### Computed formation energy, volume per atom and density for crystals of four elements

For 11 crystals of four elements, we calculated the formation energy, volume per atom and density with LDA in SIESTA, and the results are collected in the table below. The column of mean atomic masses follows from the composition alone and required no calculation.

```
crystal             formation energy (eV/atom)  volume per atom (Å³)  mean atomic mass (u)  density (g/cm³)
NiRhAs2Se6 (C2)                         -0.163                21.163                 78.53             6.16
Na3Ga2In3N6 (P-6)                       -0.184                14.130                 45.49             5.35
AlIn3As2N2 (C2)                         -0.400                19.008                 68.66             6.00
Mo4Te5SeS2 (P3m1)                       -0.457                21.823                 97.07             7.39
MgCdSn2Se4 (P2/m)                       -0.675                23.884                 86.25             6.00
NbMoSeS3 (P3m1)                         -1.141                18.215                 60.67             5.53
Ba3SrBr2N2 (Pm)                         -1.769                26.368                 85.93             5.41
SrGe2PbO6 (Fm-3m)                       -2.260                11.024                 53.61             8.07
ScAl2Ag3O6 (C2/m)                       -2.463                11.426                 43.21             6.28
BaSrHf2O6 (Imm2)                        -3.898                13.562                 67.79             8.30
Sr2ZrHfO6 (P4/mcc)                      -3.924                13.212                 54.09             6.80
```

The volume per atom ranges from 11.024 Å³ for SrGe2PbO6 to 26.368 Å³ for Ba3SrBr2N2. With few exceptions, the mean atomic mass is higher where the volume per atom is larger. One departure from this trend involves Na3Ga2In3N6 and Sr2ZrHfO6: although the volume per atom of Na3Ga2In3N6 is larger (14.130 Å³ versus 13.212 Å³), its mean atomic mass, 45.49 u, is lower than that of Sr2ZrHfO6, 54.09 u. Separating the 4 crystals that contain oxygen from the rest gives mean volumes per atom of 12.306 Å³ and 20.656 Å³, respectively.